# Calculated bulk modulus, shear modulus and Poisson's ratio of crystals of space group Pmmm

Here we collect 14 crystals of space group Pmmm. For each one the table gives the bulk modulus, shear modulus and Poisson's ratio, calculated with EAM using LAMMPS.

```
crystal,bulk modulus (GPa),shear modulus (GPa),Poisson's ratio
Ta3W5,261,116.63,0.306
NiPdPt2,248,62.51,0.384
FePd2Pt,227,64.44,0.370
CoNiPt2,224,60.91,0.375
FeCoNi2Pt4,218,57.97,0.378
Fe7Ni,192,77.07,0.323
FeNi2Pt,188,56.72,0.363
Fe2CoPt,170,40.34,0.390
Fe2NiPt,167,42.87,0.382
TaCuAgPt,160,37.75,0.391
AlCoNiPt,159,46.23,0.367
Ni3Pd,151,56.94,0.332
Fe5Ni4Pt,149,48.94,0.352
NiAg2Pd,143,41.38,0.368
```

Crystals with a higher shear modulus tend to have a higher bulk modulus as well, though not in every case. The tendency does not hold for Ni3Pd and Fe2CoPt. The shear modulus of Ni3Pd is 56.94 GPa and that of Fe2CoPt is 40.34 GPa, but the bulk modulus of Ni3Pd (151 GPa) is lower than that of Fe2CoPt (170 GPa).

FeCoNi2Pt4 and Ni3Pd almost match in shear modulus, at 57.97 GPa and 56.94 GPa, but differ clearly in bulk modulus, at 218 GPa and 151 GPa. The shear modulus ranges from 37.75 GPa for TaCuAgPt up to 116.63 GPa for Ta3W5. Taking only the 10 crystals that contain platinum, the mean shear modulus comes to 51.87 GPa. The rest of the table gives 73.00 GPa.